**Crystals of two elements compared by mean nearest-neighbour distance and density of states near the Fermi level**

For this comparison I took 10 crystals of two elements and calculated their mean nearest-neighbour distance and density of states near the Fermi level with PBE, using ABINIT.

```
crystal    structure  mean nearest-neighbour distance (Å)  DOS within 0.2 eV of the Fermi level (states/eV per atom)
PdPt            R-3m                                2.787                                                       1.94
Ru2W     cubic Laves                                2.658                                                       1.32
AlAs       rock salt                                2.650                                                       0.42
AlP          WC type                                2.566                                                       0.31
IrSe2         rutile                                2.479                                                       1.14
Al3Ni2         P-3m1                                2.445                                                       0.27
TiC        rock salt                                2.167                                                       0.15
NbC      zinc blende                                2.097                                                       0.50
Si2C            P3m1                                1.969                                                       0.19
RbC8          P6/mmm                                1.637                                                       0.24
```

Crystals with a larger mean nearest-neighbour distance mostly turn out to have a higher density of states near the Fermi level as well. AlAs and IrSe2 break the pattern. With 2.650 Å, AlAs has the larger mean nearest-neighbour distance (against 2.479 Å for IrSe2), while its density of states near the Fermi level of 0.42 states/eV per atom is lower than the 1.14 states/eV per atom of IrSe2. Likewise, AlP has a larger mean nearest-neighbour distance than NbC (2.566 Å and 2.097 Å), while the density of states near the Fermi level of AlP, 0.31 states/eV per atom, is lower than the 0.50 states/eV per atom of NbC.